**Computed substitution energy and maximum gap near the Fermi level of point defects in crystals that contain aluminium**

Using PBE in Quantum ESPRESSO, we calculated the substitution energy and maximum gap near the Fermi level of 15 point defects in crystals that contain aluminium, which the table below summarizes.

| crystal | crystal structure | defect | substitution energy (eV) | max. gap near the Fermi level (eV) |
|---|---|---|---|---|
| AlGaAg2Te4 | I-4 | Si-doped, cell of 32 atoms | 1.8 | 0.3 |
| AlInP2 | Cm | Pb-doped, cell of 32 atoms | 2.4 | 0.6 |
| GaAl3As4 | Pm | Si-doped, cell of 32 atoms | 1.4 | 0.9 |
| Sc2Al2InN5 | R-3m | Ga-doped, cell of 40 atoms | 2.2 | 0.9 |
| Al3SbAs2 | I-4m2 | Ge-doped, cell of 30 atoms | 0.9 | 1.0 |
| Al2AsP | P-4m2 | Cd-doped, cell of 32 atoms | 1.8 | 1.1 |
| AlInS3 | R3c | Br-doped, cell of 30 atoms | 0.8 | 1.2 |
| AlGa3P4 | Amm2 | S-doped, cell of 32 atoms | 0.6 | 1.4 |
| AlAs | zinc blende | Ga-doped, cell of 54 atoms | 0.3 | 1.5 |
| GaAlP2 | P-4m2 | In-doped, cell of 32 atoms | 0.9 | 1.6 |
| GaAlN2 | C222 | Hg-doped, −0.5% biaxial strain in the (110) plane, cell of 32 atoms | 6.9 | 1.7 |
| YAl3N4 | P3m1 | S-doped, cell of 32 atoms | 2.1 | 2.1 |
| AlBi3O6 | R3 | Pb-doped, cell of 30 atoms | 0.7 | 2.4 |
| Al2GaN3 | R3 | Sn-doped, cell of 48 atoms | 3.5 | 2.7 |
| LaYAl2O6 | R32 | Lu-doped, cell of 40 atoms | 0.1 | 4.7 |

No systematic trend connects the maximum gap near the Fermi level with the substitution energy in the table. Lu-doped LaYAl2O6 has the largest maximum gap near the Fermi level in the table, and Si-doped AlGaAg2Te4 has the smallest maximum gap near the Fermi level. Defect energies are for neutral defects, with atoms exchanged with the pure elements.